**Table of Debye temperature and bulk modulus for crystals that contain tin**

The data set covers 12 crystals that contain tin. For each of them the table gives the Debye temperature and bulk modulus, calculated with r2SCAN in the unnamed plane-wave code.

```json
[
  {"crystal": "Si3Sn3N8 (Imm2)", "elastic Debye temperature (K)": 662.93, "bulk modulus (GPa)": 233.73},
  {"crystal": "Si2GeSn3N8 (Cm)", "elastic Debye temperature (K)": 645.32, "bulk modulus (GPa)": 225.70},
  {"crystal": "SiGe2Sn3N8 (Cm)", "elastic Debye temperature (K)": 648.02, "bulk modulus (GPa)": 214.20},
  {"crystal": "Ge3Sn3N8 (Imm2)", "elastic Debye temperature (K)": 615.79, "bulk modulus (GPa)": 206.42},
  {"crystal": "CeSnO4 (R-3m)", "elastic Debye temperature (K)": 428.64, "bulk modulus (GPa)": 202.74},
  {"crystal": "Si4SnC5 (P3m1)", "elastic Debye temperature (K)": 904.66, "bulk modulus (GPa)": 202.15},
  {"crystal": "Ba2TiSnO6 (Fm-3m)", "elastic Debye temperature (K)": 559.56, "bulk modulus (GPa)": 169.25},
  {"crystal": "BaSnO3 (cubic perovskite)", "elastic Debye temperature (K)": 517.06, "bulk modulus (GPa)": 158.45},
  {"crystal": "InAu2Sn (P-6m2)", "elastic Debye temperature (K)": 166.66, "bulk modulus (GPa)": 87.75},
  {"crystal": "AuSn (NiAs type)", "elastic Debye temperature (K)": 166.92, "bulk modulus (GPa)": 85.44},
  {"crystal": "Cu2ZnSnS4 (I-42m)", "elastic Debye temperature (K)": 324.17, "bulk modulus (GPa)": 77.44},
  {"crystal": "ZnAg2SnS4 (I-42m)", "elastic Debye temperature (K)": 228.91, "bulk modulus (GPa)": 61.91}
]
```

I find the highest bulk modulus for Si3Sn3N8 (233.73 GPa) and the lowest bulk modulus for ZnAg2SnS4 (61.91 GPa). On the whole, a higher bulk modulus goes with a higher Debye temperature in this table. This does not hold for Si2GeSn3N8 and Si4SnC5: Si2GeSn3N8 has the higher bulk modulus of the two, 225.70 GPa against 202.15 GPa, and still the lower Debye temperature, 645.32 K against 904.66 K.